**Computed minimum direct gaps for a set of crystals of space group P2_1/c that contain oxygen**

For 6 crystals of space group P2_1/c that contain oxygen, the table reports minimum direct gaps as obtained from calculations with WC. These calculations were carried out in Quantum ESPRESSO. The atomic positions and cell shapes had been optimised with PBEsol in advance. The mean atomic mass requires no calculation beyond the formula of each crystal.

| crystal | minimum direct gap (eV) | mean atomic mass (u) |
|---|---|---|
| Sc2ZnSiO6 | 4.3 | 28 |
| HfO2 | 4.1 | 70 |
| ZrHfO4 | 3.7 | 56 |
| HfSnO4 | 2.5 | 60 |
| TiO2 | 2.3 | 27 |
| WO3 | 1.4 | 58 |

At 4.3 eV, the minimum direct gap of Sc2ZnSiO6 is the largest in the set. At 1.4 eV, that of WO3 is the smallest. The mean atomic mass and the minimum direct gap do not appear to be related in any clear way in these data.